All 7 crystals that contain gallium in the table were run through VASP with PBEsol to obtain their minimum optical phonon frequency, maximum zone-centre phonon frequency without LO shift and formation energy.

\begin{tabular}{lrrr}
\hline
crystal & min. optical phonon at Γ (cm⁻¹) & max. phonon at Γ, no LO shift (cm⁻¹) & formation energy (eV/atom) \\
\hline
GaIn3Se4 (I-42m) & -29 & 248 & -0.439 \\
GaSb3As3P (Pmm2) & 48 & 291 & 0.010 \\
AlGa2In3P6 (C222) & 73 & 415 & -0.312 \\
AlGaIn2S6 (P-6m2) & -122 & 443 & -0.637 \\
Sc2GaInN4 (I4/mmm) & -39 & 521 & -0.973 \\
Y2ScGaN4 (P2/m) & -75 & 616 & -1.404 \\
GaPO4 (P3\_121) & 49 & 1152 & -2.209 \\
\hline
\end{tabular}

The highest formation energy in the table belongs to GaSb3As3P (0.010 eV/atom), the lowest formation energy to GaPO4 (-2.209 eV/atom). On the whole, maximum zone-centre phonon frequency without LO shift and formation energy move in opposite directions. Where the maximum zone-centre phonon frequency without LO shift is higher, the formation energy is mostly lower. Not every pair follows the tendency. The maximum zone-centre phonon frequency without LO shift of GaSb3As3P is higher than that of GaIn3Se4 (291 cm⁻¹ versus 248 cm⁻¹), while its formation energy of 0.010 eV/atom is higher than the -0.439 eV/atom of GaIn3Se4. Where the table lists a negative phonon frequency, read it as imaginary. Such a mode means that this form of the structure is not stable.